**Calculated density, volume per atom and formation energy of crystals of space group Fmm2**

Here we collect calculated density, volume per atom and formation energy for 17 crystals of space group Fmm2. The calculations used PBE and were run in CP2K. Keep in mind that the mean atomic mass is taken from the formula and is not an outcome of the calculations.

```
crystal       density (g/cm³)  mean atomic mass (u)  volume per atom (Å³)  formation energy (eV/atom)
Al3CoCu2                  5.3                 44.50                  13.9                      -0.079
W3GeSn5                  11.4                135.30                  19.6                       0.531
Ba6Sr6Pb4S3O              4.8                114.53                  39.2                      -1.138
CaGaSi3                   3.3                 38.81                  19.5                      -0.107
In4TeSe2S                 5.4                 97.11                  30.1                      -0.418
CrW3C2N2                 13.8                 81.94                   9.8                      -0.319
Si2GeSn                   3.9                 61.88                  26.3                       0.204
CdRh2Ge3                  8.6                 89.35                  17.2                      -0.204
NiIr3Si2Ge2              12.3                104.60                  14.2                      -0.247
Na3PSe2S2                 2.8                 40.25                  24.0                      -0.827
Ba6Sr6Pb4SO3              5.5                112.93                  34.4                      -1.311
K2Na2Pb2PN3               4.2                 61.16                  24.2                       0.392
W3Si5Ge                  10.1                 84.95                  13.9                      -0.236
Si3Sn                     3.3                 50.74                  25.3                       0.212
Al3NiCu2                  5.0                 44.46                  14.8                      -0.155
W3GePb5                  13.6                184.46                  22.6                       0.932
Ga2In2Te3Se               5.7                103.86                  30.5                      -0.344
```

The density and the mean atomic mass tend to go together in this table: a higher density usually comes with a higher mean atomic mass. CrW3C2N2 and Ba6Sr6Pb4S3O go against this trend. CrW3C2N2 has the higher density of the two (13.8 g/cm³ against 4.8 g/cm³), yet its mean atomic mass (81.94 u) is lower than that of Ba6Sr6Pb4S3O (114.53 u). Even though its atoms are heavier, Ba6Sr6Pb4S3O ends up less dense than CrW3C2N2. The reason is that each atom in Ba6Sr6Pb4S3O takes up more room, 39.2 Å³ compared with 9.8 Å³.